All the values in the table below come from calculations, not measurements: MACE-MPA-0+D3(BJ) in MACE 0.3.16 was used to work out the transverse speed of sound, elastic constant C13 and bulk modulus of 16 crystals of four elements.

| crystal | transverse speed of sound (km/s) | C13 (GPa) | bulk modulus (GPa) |
|---|---|---|---|
| AlGaIn3Sb5 (R3m) | 1.90 | 28 | 47.8 |
| Zn2Cd4SeS5 (P3m1) | 1.75 | 42 | 58.3 |
| ScAgPt3O8 (R3m) | 1.85 | 101 | 145.0 |
| CuSiSbS (R3m) | 2.29 | 33 | 62.9 |
| Al4SbAs2P (P3m1) | 3.02 | 56 | 83.7 |
| Li2TaSbO6 (R3) | 2.52 | 20 | 81.8 |
| Al4AsP3O16 (I-4) | 2.94 | 14 | 19.3 |
| MgZnGe2O6 (R3) | 3.79 | 85 | 171.8 |
| Ba2YNbO6 (P4/mmm) | 3.55 | 68 | 131.9 |
| Sr3HfSnO7 (I4mm) | 3.49 | 79 | 137.5 |
| MgZnCdTe3 (P3m1) | 1.64 | 30 | 44.4 |
| YScCO (P6_3mc) | 3.49 | 95 | 136.2 |
| Sc2Al2InN5 (I4/mmm) | 5.19 | 127 | 213.8 |
| Mg3Zn2CdTe6 (P3m1) | 1.73 | 30 | 44.9 |
| ScAlIn2O6 (R3) | 3.80 | 109 | 176.2 |
| NbAu3Te3Se (R3m) | 1.30 | 22 | 31.9 |

The highest bulk modulus in this table is that of Sc2Al2InN5, 213.8 GPa, while the lowest is that of Al4AsP3O16, 19.3 GPa. Broadly speaking, where the elastic constant C13 is higher, the bulk modulus is higher as well. Not every pair follows this. The bulk modulus of MgZnCdTe3 (44.4 GPa) is lower than that of Li2TaSbO6 (81.8 GPa), even though MgZnCdTe3 has a higher elastic constant C13, 30 GPa against 20 GPa. Splitting the table in two is useful here: the 4 crystals that contain scandium average 167.8 GPa in bulk modulus, and the others average 76.3 GPa.